# The lattice parameter a, formation energy and density of crystals of space group Fm-3m that contain oxygen as calculated

Listed here are the lattice parameter a, formation energy and density of 9 crystals of space group Fm-3m that contain oxygen, each value calculated with MACE-MPA-0+D3(BJ) in MACE 0.3.16. Calculations of this kind do not show whether all of these crystals can be made, and some of them exist only on paper.

```json
[
  {"crystal": "Sr2SnPbO6", "a (Å)": 8.3536, "formation energy (eV/atom)": -2.1589, "density (g/cm³)": 6.8},
  {"crystal": "Ba2SnPbO6", "a (Å)": 8.4762, "formation energy (eV/atom)": -2.1906, "density (g/cm³)": 7.6},
  {"crystal": "Ba2ZrSnO6", "a (Å)": 8.3842, "formation energy (eV/atom)": -2.9916, "density (g/cm³)": 6.5},
  {"crystal": "NaLaZr2O6", "a (Å)": 8.2703, "formation energy (eV/atom)": -3.2168, "density (g/cm³)": 5.2},
  {"crystal": "Ba2ZrPdO6", "a (Å)": 8.2568, "formation energy (eV/atom)": -2.5309, "density (g/cm³)": 6.7},
  {"crystal": "ZrTiPb2O6", "a (Å)": 8.1247, "formation energy (eV/atom)": -2.5487, "density (g/cm³)": 8.0},
  {"crystal": "Sr2NbInO6", "a (Å)": 8.2348, "formation energy (eV/atom)": -2.7654, "density (g/cm³)": 5.7},
  {"crystal": "Ba2ZrPbO6", "a (Å)": 8.5504, "formation energy (eV/atom)": -2.7124, "density (g/cm³)": 7.1},
  {"crystal": "Ca2SnPbO6", "a (Å)": 8.2727, "formation energy (eV/atom)": -2.0170, "density (g/cm³)": 5.9}
]
```

Sorting the crystals by lattice parameter a does not bring their density into any recognisable order. A mean lattice parameter a of 8.4169 Å is found for the 4 crystals that contain barium, against 8.2512 Å for the remaining ones.

One element changes down its group in Ca2SnPbO6 8.2727 Å, Sr2SnPbO6 8.3536 Å, Ba2SnPbO6 8.4762 Å, and each time the lattice parameter a goes up. Of the crystals listed, Ba2ZrPbO6 has the largest lattice parameter a (8.5504 Å) and ZrTiPb2O6 the smallest lattice parameter a (8.1247 Å).